This table collects the calculated maximum shift of a host atom and gap between filled and empty levels of 11 carbon interstitials. VASP serves for all calculations, which use PBE.

| crystal | crystal structure | defect | max. shift of a host atom (Å) | gap between filled and empty levels (eV) |
|---|---|---|---|---|
| VF2 | P4_2/mnm | C interstitial, cell of 25 atoms | 1.9 | 0.0 |
| Zn3CS | R32 | C interstitial, cell of 31 atoms | 1.6 | 0.6 |
| KCuH3 | I4/mcm | C interstitial, cell of 31 atoms | 1.6 | 0.4 |
| HfTiSi2C4 | P3m1 | C interstitial, cell of 33 atoms | 1.2 | 0.0 |
| LiC | Immm | C interstitial, cell of 33 atoms | 1.0 | 1.5 |
| Cr4AlCuS8 | F-43m | C interstitial, cell of 29 atoms | 0.9 | 0.3 |
| CaH2CClO3 | C2/m | C interstitial, cell of 33 atoms | 0.8 | 1.7 |
| Si4SnC5 | R3m | C interstitial, cell of 31 atoms | 0.7 | 0.2 |
| MnS | I-4m2 | C interstitial, +2% biaxial strain in the (001) plane, cell of 33 atoms | 0.7 | 0.0 |
| TiSiC2 | P3m1 | C interstitial, cell of 37 atoms | 0.5 | 0.3 |
| Si | R-3 | C interstitial, cell of 33 atoms | 0.4 | 0.0 |

The entries do not reveal a consistent dependence of the maximum shift of a host atom on the gap between filled and empty levels.